## Density, formation energy and mean nearest-neighbour distance for a set of crystals of space group P3m1

rVV10 calculations performed in VASP provide the density, formation energy and mean nearest-neighbour distance of the 11 crystals of space group P3m1 collected here. The mean atomic mass is not a result of the calculations but follows directly from the chemical formula.

\begin{tabular}{lrrrr}
\hline
crystal & density (g/cm³) & formation energy (eV/atom) & mean atomic mass (u) & mean nearest-neighbour distance (Å) \\
\hline
TaW3Se2S6 & 7.614 & -0.8216 & 90 & 2.48 \\
GeBi2Sb2Te7 & 6.596 & -0.1631 & 136 & 3.10 \\
Mo4Te7Se & 7.220 & -0.2119 & 113 & 2.74 \\
GeBi3SbS7 & 5.673 & -0.4359 & 87 & 2.78 \\
PtSnSe2S2 & 6.500 & -0.3816 & 89 & 2.59 \\
ReMo3Te4S4 & 6.986 & -0.3894 & 93 & 2.58 \\
ScGe2SbS5 & 3.924 & -0.8200 & 52 & 2.66 \\
Sb2TeSe & 5.912 & -0.1722 & 113 & 3.01 \\
Ga4TeSeS2 & 4.481 & -0.5369 & 69 & 2.48 \\
HfZnGe2O5 & 5.721 & -1.9043 & 52 & 2.05 \\
GeSnSeS3 & 4.442 & -0.3126 & 61 & 2.58 \\
\hline
\end{tabular}

- The highest formation energy in the table belongs to GeBi2Sb2Te7 (−0.1631 eV/atom), the lowest formation energy to HfZnGe2O5 (−1.9043 eV/atom).
- Formation energy and mean nearest-neighbour distance are positively correlated in this set: crystals whose formation energy is higher mostly have a larger mean nearest-neighbour distance.
- Compared with GeBi3SbS7, GeSnSeS3 combines a higher formation energy (−0.3126 eV/atom versus −0.4359 eV/atom) with a smaller mean nearest-neighbour distance (2.58 Å versus 2.78 Å), contrary to the tendency stated above.
- Separating the 5 crystals that contain tellurium from the others gives mean formation energies of −0.2947 eV/atom and −0.7793 eV/atom, respectively.